For 7 crystals of space group P-6m2, the Debye temperature, minimum optical phonon frequency and density were calculated with PET-OMat-S using UPET, and the results are given below.

```
crystal    elastic Debye temperature (K)  min. optical phonon at Γ (cm⁻¹)  density (g/cm³)
BaScSiH                              302                             97.1            3.861
CaLiAs                               345                             93.7            3.106
ZrTi6CrC4                            422                             18.4            5.098
TaCo6W                               456                             98.9           12.690
ZnCo6P4                              502                            104.6            7.272
TiTa2CN2                             580                            106.8           11.530
ZrVN2                                621                            180.9            6.853
```

A tendency is seen for the Debye temperature to be higher where the minimum optical phonon frequency is higher. One deviation is found for BaScSiH and ZrTi6CrC4. The minimum optical phonon frequency is 97.1 cm⁻¹ for BaScSiH and 18.4 cm⁻¹ for ZrTi6CrC4, while the Debye temperature is 302 K and 422 K, so the Debye temperature of BaScSiH is lower despite its higher minimum optical phonon frequency. Among the listed crystals, the Debye temperature of ZrVN2 is highest and that of BaScSiH is lowest, with 621 K and 302 K respectively.